**Calculated maximum zone-centre phonon frequency without LO shift, mean nearest-neighbour distance and density of crystals that contain chromium**

Using CP2K at the LDA level, the maximum zone-centre phonon frequency without LO shift, mean nearest-neighbour distance and density were obtained for 13 crystals that contain chromium. They are listed below. Unlike the other columns, the mean atomic mass comes directly from the formula. With LDA, volumes generally come out a little too small, so the densities are slightly too high.

```json
[
  {"crystal": "CrBO3", "structure": "R-3c", "max. phonon at Γ, no LO shift (cm⁻¹)": 1264.2, "mean nearest-neighbour distance (Å)": 1.49, "density (g/cm³)": 4.4, "mean atomic mass (u)": 22.2},
  {"crystal": "CrCS", "structure": "Pmn2_1", "max. phonon at Γ, no LO shift (cm⁻¹)": 851.6, "mean nearest-neighbour distance (Å)": 1.79, "density (g/cm³)": 5.1, "mean atomic mass (u)": 32.0},
  {"crystal": "Cr3AlN", "structure": "Pm-3m", "max. phonon at Γ, no LO shift (cm⁻¹)": 700.9, "mean nearest-neighbour distance (Å)": 2.03, "density (g/cm³)": 6.2, "mean atomic mass (u)": 39.4},
  {"crystal": "Cr3InN", "structure": "Pm-3m", "max. phonon at Γ, no LO shift (cm⁻¹)": 608.3, "mean nearest-neighbour distance (Å)": 2.08, "density (g/cm³)": 8.3, "mean atomic mass (u)": 57.0},
  {"crystal": "CrMoS4", "structure": "P-6m2", "max. phonon at Γ, no LO shift (cm⁻¹)": 514.3, "mean nearest-neighbour distance (Å)": 2.32, "density (g/cm³)": 4.8, "mean atomic mass (u)": 46.0},
  {"crystal": "CrSi2", "structure": "P6_422", "max. phonon at Γ, no LO shift (cm⁻¹)": 489.5, "mean nearest-neighbour distance (Å)": 2.43, "density (g/cm³)": 5.3, "mean atomic mass (u)": 36.1},
  {"crystal": "Cr3Si", "structure": "Pm-3n", "max. phonon at Γ, no LO shift (cm⁻¹)": 436.3, "mean nearest-neighbour distance (Å)": 2.28, "density (g/cm³)": 7.1, "mean atomic mass (u)": 46.0},
  {"crystal": "CrSe2", "structure": "P6_3/mmc", "max. phonon at Γ, no LO shift (cm⁻¹)": 414.1, "mean nearest-neighbour distance (Å)": 2.39, "density (g/cm³)": 6.5, "mean atomic mass (u)": 70.0},
  {"crystal": "ZrCr2", "structure": "cubic Laves", "max. phonon at Γ, no LO shift (cm⁻¹)": 361.8, "mean nearest-neighbour distance (Å)": 2.61, "density (g/cm³)": 7.7, "mean atomic mass (u)": 65.1},
  {"crystal": "Cr2Tl", "structure": "I4/mmm", "max. phonon at Γ, no LO shift (cm⁻¹)": 338.5, "mean nearest-neighbour distance (Å)": 2.51, "density (g/cm³)": 11.9, "mean atomic mass (u)": 102.8},
  {"crystal": "CrN", "structure": "rock salt", "max. phonon at Γ, no LO shift (cm⁻¹)": 321.6, "mean nearest-neighbour distance (Å)": 2.01, "density (g/cm³)": 6.8, "mean atomic mass (u)": 33.0},
  {"crystal": "Cr2SbIBr2", "structure": "Pmm2", "max. phonon at Γ, no LO shift (cm⁻¹)": 270.0, "mean nearest-neighbour distance (Å)": 2.55, "density (g/cm³)": 5.6, "mean atomic mass (u)": 85.4},
  {"crystal": "CrAgTeSe", "structure": "R3m", "max. phonon at Γ, no LO shift (cm⁻¹)": 259.6, "mean nearest-neighbour distance (Å)": 2.61, "density (g/cm³)": 6.9, "mean atomic mass (u)": 91.6}
]
```

There is a general tendency for the maximum zone-centre phonon frequency without LO shift to decrease as the mean nearest-neighbour distance increases. The tendency does not hold for CrSi2 and CrN. Although CrSi2 has the larger mean nearest-neighbour distance of the two (2.43 Å, 2.01 Å), its maximum zone-centre phonon frequency without LO shift of 489.5 cm⁻¹ is higher than the 321.6 cm⁻¹ of CrN. The highest maximum zone-centre phonon frequency without LO shift belongs to CrBO3 (1264.2 cm⁻¹) and the lowest to CrAgTeSe (259.6 cm⁻¹).